**Results for point defects in crystals that contain tin: gap between filled and empty levels and defect formation energy**

This table collects calculated gap between filled and empty levels and defect formation energy for 11 point defects in crystals that contain tin, obtained with r2SCAN in VASP.

```
crystal      crystal structure                                                defect  gap between filled and empty levels (eV)  defect formation energy (eV)
Si4GeSnN8                   Pm     Ge-on-Si antisite (site 1 of 4), cell of 28 atoms                                      3.25                          2.34
Hf2SiSnO8                 Cmm2             O vacancy (site 2 of 4), cell of 23 atoms                                      3.03                          5.19
MgSn2Pb2Se5               Imm2  Se vacancy (next to 4 Pb and 2 Sn), cell of 29 atoms                                      0.53                          2.23
Si3Ge4Sn                 P-43m                   Si-on-Ge antisite, cell of 32 atoms                                      0.49                          0.05
Al2SnPbO6                   R3                          Sn vacancy, cell of 39 atoms                                      0.39                          5.10
SiGe2SnO8                   P2            Ge vacancy (site 2 of 2), cell of 23 atoms                                      0.25                         11.32
SnS2                     Fd-3m                    Sn-on-S antisite, cell of 24 atoms                                      0.11                          1.25
La2Sn2O7                 Fd-3m            O vacancy (next to 4 La), cell of 43 atoms                                      0.04                          7.63
Zn2SnO4                 spinel                          Zn vacancy, cell of 27 atoms                                      0.00                          6.36
Sc2Au2GeSn               P-4m2                     Sn interstitial, cell of 25 atoms                                      0.00                          2.59
Sn3TeSeS                  P3m1   Sn vacancy (next to 3 S and 3 Se), cell of 23 atoms                                      0.00                          0.44
```

Across the table, knowing the gap between filled and empty levels of a crystal says little about its defect formation energy. The 4 crystals that contain silicon have a mean gap between filled and empty levels of 1.75 eV, the others a mean of 0.15 eV.

The energies listed are for neutral defects, where atoms are exchanged with the pure elements.